# Results for crystals that contain scandium: band gaps

With revTPSS in VASP, the band gaps were calculated for 9 crystals that contain scandium, and the table collects the results. Before these calculations, the structures were relaxed with r2SCAN. The column of mean atomic mass is derived from the formula rather than calculated.

| crystal | structure | band gap (eV) | mean atomic mass (u) |
|---|---|---|---|
| YScInN3 | I4mm | 0.65 | 48 |
| LuSc2AlN4 | I-4m2 | 0.25 | 43 |
| Sc4GaIn2N7 | I4mm | 0.24 | 41 |
| ScIn2BN4 | C2/m | 0.24 | 43 |
| SrSc2HfO6 | P4/mmm | 1.67 | 45 |
| ScZrInC | P-6m2 | 0.00 | 66 |
| Sc2Hg3Sb4 | P-43m | 0.40 | 131 |
| ScSi | Cmcm | 0.00 | 37 |
| ScGa2InSe6 | P-3m1 | 0.00 | 77 |

No clear relation between mean atomic mass and band gap emerges from the table.